Calculated minimum direct gap, mean nearest-neighbour distance and density of crystals that contain oxygen

Using VASP 6.6.1 at the BLYP level, we have calculated the minimum direct gap, mean nearest-neighbour distance and density of 13 crystals that contain oxygen. The results are collected in the table below. As is usual for BLYP, the computed volumes are slightly too large and the densities correspondingly slightly too low. The synthesisability of all these crystals cannot be assessed from such calculations, and certain of them are known only as hypothetical structures.

| crystal | structure | minimum direct gap (eV) | mean nearest-neighbour distance (Å) | density (g/cm³) |
|---|---|---|---|---|
| SnO2 | rutile | 0.4 | 2.11 | 6.410 |
| SiO2 | fluorite | 2.1 | 2.00 | 4.040 |
| AlInO3 | Cc | 2.1 | 1.85 | 3.968 |
| Al4CN2O | I-42m | 2.8 | 1.93 | 3.021 |
| AlGaO3 | Cc | 3.0 | 1.81 | 3.533 |
| SrZr2PbO6 | P4/mmm | 3.0 | 2.28 | 6.339 |
| KHf2BiO6 | Pmm2 | 3.1 | 2.17 | 7.842 |
| BaZrO3 | cubic perovskite | 3.4 | 2.32 | 5.856 |
| Zr2HfO6 | I4/mmm | 3.5 | 2.23 | 7.387 |
| LaLuO3 | Pnma | 4.1 | 2.28 | 7.789 |
| ScAlO3 | Cc | 4.1 | 1.83 | 2.635 |
| Si2GeO6 | C222 | 4.3 | 1.64 | 2.733 |
| Li2O | antifluorite | 5.5 | 2.01 | 1.975 |

BaZrO3 shows the largest mean nearest-neighbour distance of the set (2.32 Å). At the other end lies Si2GeO6, with 1.64 Å. A larger mean nearest-neighbour distance is, for the most part, accompanied by a higher density. Comparing BaZrO3 with KHf2BiO6 illustrates a departure from the trend. With a mean nearest-neighbour distance of 2.32 Å against 2.17 Å, BaZrO3 might be expected to follow the pattern, yet its density of 5.856 g/cm³ is lower than the 7.842 g/cm³ found for KHf2BiO6. The tendency is broken too by Li2O relative to AlGaO3: despite the larger mean nearest-neighbour distance of Li2O (2.01 Å, against 1.81 Å for AlGaO3), the density of Li2O (1.975 g/cm³) is lower than that of AlGaO3 (3.533 g/cm³).